The table below lists the transverse speed of sound, Poisson's ratio and density of 9 crystals of space group Pmmm that contain oxygen, which I calculated with MACE-MPA-0 in MACE 0.3.16.

| crystal | transverse speed of sound (km/s) | Poisson's ratio | density (g/cm³) |
|---|---|---|---|
| Re3MoO12 | 4.133 | 0.276 | 6.37 |
| Zr2TiNbO8 | 4.084 | 0.321 | 5.02 |
| BaSrHfTiO6 | 3.829 | 0.252 | 6.69 |
| Zr3NbO8 | 3.823 | 0.335 | 6.11 |
| Hf4TiSiGeSnO16 | 3.665 | 0.284 | 7.48 |
| Sr2MnInO5F | 3.451 | 0.251 | 5.45 |
| TaNb3O8 | 3.283 | 0.358 | 6.67 |
| Hf3WO8 | 3.178 | 0.321 | 10.81 |
| Ba2ScCu3O7 | 2.771 | 0.264 | 5.95 |

Within this set, the transverse speed of sound and the density vary without any evident connection. Of the crystals in the table, Hf3WO8 has the highest density (10.81 g/cm³) and Zr2TiNbO8 the lowest (5.02 g/cm³).

I should add that these results say nothing about whether each crystal can actually be made. Some have not been made and exist only on paper.